### Maximum zone-centre phonon frequency without LO shift and shear modulus for crystals that contain silicon

The table lists maximum zone-centre phonon frequency without LO shift and shear modulus for 19 crystals that contain silicon. I calculated all values with PET-OMat-S in UPET.

```
crystal,structure,"max. phonon at Γ, no LO shift (cm⁻¹)",shear modulus (GPa)
Ti2CoSi,F-43m,326.61,45.4
SiSn,wurtzite,333.70,34.7
ZrPdSi2,Pmn2_1,348.53,52.9
CoPd2Si6,I4/mmm,363.95,29.9
TiNiSiGe,Pm,366.92,51.9
CoNi2RuSi8,Cm,372.11,41.3
FePtSiGe,P2_1,398.04,49.5
Ni3SiGe,Cmcm,401.35,54.6
Ru6SiGe2,P-6,401.56,61.7
Hf2PtWSi4,Pm,405.61,59.0
TiVSi2Ge2,F222,410.04,103.2
NiPt3Si4,P2_1/m,411.41,62.6
SrSi2,CdI2 type,411.62,38.4
PtIr3Si3Ge,Pm,417.17,80.5
RuMo3Si8,Cmmm,423.89,110.5
ZrTaW2Si8,C222,444.68,117.8
NbCoNiSi2,I-4m2,530.23,88.5
Si3C,P3m1,685.90,66.0
SiGeO4,Cmmm,839.63,141.1
```

The shear modulus is highest for SiGeO4, with 141.1 GPa, and lowest for CoPd2Si6, with 29.9 GPa. Crystals with a higher shear modulus mostly have a higher maximum zone-centre phonon frequency without LO shift too. Compare ZrPdSi2 and SrSi2. The shear modulus of ZrPdSi2 is higher (52.9 GPa against 38.4 GPa), but its maximum zone-centre phonon frequency without LO shift, 348.53 cm⁻¹, is lower than that of SrSi2, 411.62 cm⁻¹.

I cannot tell from these calculations whether every crystal here can be made. Some of them exist only on paper.